# Computed minimum direct gap, ionisation energy and in-plane Young's modulus for a set of sheets that contain bismuth

We calculate the minimum direct gap, ionisation energy and in-plane Young's modulus of 9 sheets that contain bismuth with PBEsol, using GPAW 26.7.0, and collect the results in the table below.

```
crystal,minimum direct gap (eV),ionisation energy (eV),in-plane Young's modulus (N/m)
SrBi2Te4,1.32,5.6,63.52
BiOF,4.02,6.9,102.06
LiBiCl4,3.08,7.4,18.41
BaBi2Te4,1.30,5.7,56.64
BiClO,3.44,7.3,90.65
CdBi2Se4,1.20,5.7,82.47
Bi2TeSe2,1.16,5.9,55.28
SrBi2Se4,1.50,6.1,77.01
BiBrO,2.95,7.2,87.26
```

Sort the table by minimum direct gap, and the ionisation energy mostly increases along with it. SrBi2Te4 does not fit this tendency: its minimum direct gap is larger than that of Bi2TeSe2 (1.32 eV against 1.16 eV), yet its ionisation energy is lower, 5.6 eV against 5.9 eV. Compare BiOF and LiBiCl4 as well. Of the two, BiOF shows the larger minimum direct gap, 4.02 eV against 3.08 eV, and still its ionisation energy of 6.9 eV is lower than the 7.4 eV of LiBiCl4. LiBiCl4 has the highest ionisation energy in the table, 7.4 eV, and SrBi2Te4 has the lowest, 5.6 eV.